# Crystals that contain hydrogen: density and volume per atom

I computed density and volume per atom for 9 crystals that contain hydrogen with PBE, using the unnamed code. The results are in the table. The mean atomic mass column comes straight from the formula.

```
crystal,structure,density (g/cm³),mean atomic mass (u),volume per atom (Å³)
NaCuH4,P4/mmm,3.0,15,8.37
Mo3H,I4/mmm,9.6,72,12.55
Mo3H,Cu3Au type,8.8,72,13.70
CaH8,Fm-3m,0.9,5,9.87
Tl3H2,R-3m,8.8,123,23.25
CuH3,ReO3 type,3.3,17,8.36
Ga3H,Fm-3m,5.7,53,15.35
NaH3,R-3m,1.0,7,11.08
Zr2H3,I4/mmm,4.6,37,13.36
```

A higher mean atomic mass tends to go with a larger volume per atom, though not in every case. CuH3 and CaH8 go against this. CuH3 has the higher mean atomic mass (17 u against 5 u), yet its volume per atom is smaller: 8.36 Å³ against 9.87 Å³. The volume per atom is largest for Tl3H2, with 23.25 Å³, and smallest for CuH3, with 8.36 Å³.

PBE usually gives volumes slightly larger than measured, and so densities slightly too low.